Let me start with what is in the table: 8 point defects in crystals that contain nickel and their substitution energy, maximum atomic spin moment and density of states near the Fermi level, each value from an unnamed-code calculation with r2SCAN+rVV10.

```
crystal,crystal structure,defect,substitution energy (eV),max. spin moment of an atom (μB),DOS within 0.4 eV of the Fermi level (states/eV per atom)
Ni,fcc,"Cr-doped, cell of 27 atoms",0.31,2.54,1.176
In2Ni3Se2,R-3m,"Fe-doped, cell of 28 atoms",0.52,2.72,0.425
Al3NiCuPt,R3m,"Fe-doped, cell of 24 atoms",0.24,3.18,0.457
ZrNi2Si2,I4/mmm,"Co-doped, cell of 25 atoms",0.25,1.12,0.524
Al4CoNi3,P4/mmm,"Au-doped, cell of 64 atoms",1.04,1.23,0.380
AlNi7,Fm-3m,"Cd-doped, cell of 32 atoms",2.41,0.80,0.988
FeNi3,Cu3Au type,"Zr-doped, cell of 32 atoms",-0.31,3.29,0.568
Ni3Pt,Cu3Au type,"Mn-doped, cell of 32 atoms",-0.94,3.76,1.072
```

Broadly, crystals with a higher substitution energy have a smaller maximum atomic spin moment, though not every pair follows this. Not every pair fits. With 0.52 eV, Fe-doped In2Ni3Se2 has a higher substitution energy than Co-doped ZrNi2Si2 (0.25 eV), and still its maximum atomic spin moment of 2.72 μB is larger than that of Co-doped ZrNi2Si2, 1.12 μB. Here's one grouping: 3 crystals that contain aluminium, with a mean maximum atomic spin moment of 1.74 μB, and the others, with a mean of 2.69 μB. The defects are neutral, and their energies are for atoms exchanged with the pure elements.